### Calculated density, Poisson's ratio and transverse speed of sound for crystals of four elements

This page collects 7 crystals of four elements together with their density, Poisson's ratio and transverse speed of sound, which we calculated with LDA using CP2K.

<table>
<tr><th>crystal</th><th>structure</th><th>density (g/cm³)</th><th>Poisson's ratio</th><th>transverse speed of sound (km/s)</th></tr>
<tr><td>ZnCdTeSe</td><td>Pmm2</td><td>5.83</td><td>0.3351</td><td>1.883</td></tr>
<tr><td>Cu2HgSiTe4</td><td>Aem2</td><td>6.64</td><td>0.3245</td><td>1.886</td></tr>
<tr><td>AlGa2In3Sb6</td><td>P31m</td><td>5.57</td><td>0.2771</td><td>2.160</td></tr>
<tr><td>Al2Ga2SbP3</td><td>Pm</td><td>3.91</td><td>0.2540</td><td>3.448</td></tr>
<tr><td>Sc2AlInN4</td><td>P2/m</td><td>5.62</td><td>0.2469</td><td>4.932</td></tr>
<tr><td>RbKSn2O3</td><td>R-3m</td><td>4.63</td><td>0.2460</td><td>2.197</td></tr>
<tr><td>BPS2O2</td><td>C2</td><td>2.66</td><td>0.1779</td><td>4.226</td></tr>
</table>

ZnCdTeSe shows the highest Poisson's ratio in this set, 0.3351, and BPS2O2 the lowest, 0.1779. On the whole, the Poisson's ratio runs against the transverse speed of sound: where the transverse speed of sound is higher, the Poisson's ratio tends to be lower. Al2Ga2SbP3 and RbKSn2O3 break the pattern: Al2Ga2SbP3 has the higher transverse speed of sound of the two (3.448 km/s versus 2.197 km/s), and still its Poisson's ratio (0.2540) is higher than that of RbKSn2O3 (0.2460).